Table of ionisation energy, band gap and electron affinity for single layers

Using GPAW at the r2SCAN level, the ionisation energy, band gap and electron affinity were obtained for 10 single layers. They are listed below. The geometries used here come from relaxations with PBE.

```
crystal	ionisation energy (eV)	band gap (eV)	electron affinity (eV)
CdO	4.3	0.30	4.010
MnBi2Te4	5.1	1.06	3.999
MgO	5.2	3.51	1.683
GeBi2Te4	5.4	1.23	4.174
MnBi2Se4	5.6	0.97	4.582
CrMoGe2Se6	5.7	0.73	4.934
Cu2ReBr6	5.9	0.93	4.945
MnBi2S4	5.9	1.25	4.677
CrI3	6.2	1.54	4.638
SnO2	8.8	3.15	5.607
```

Of all the entries, SnO2 has the highest ionisation energy, at 8.8 eV. The lowest is that of CdO, at 4.3 eV. Where the electron affinity is larger, the ionisation energy is mostly higher too.

Compare CdO with MgO: the electron affinity is 4.010 eV and 1.683 eV respectively, so CdO has the larger electron affinity, yet its ionisation energy is lower (4.3 eV against 5.2 eV). The tendency also fails for CrMoGe2Se6 and CrI3. Although CrMoGe2Se6 has the larger electron affinity of the two (4.934 eV, against 4.638 eV for CrI3), its ionisation energy is lower: 5.7 eV as opposed to 6.2 eV.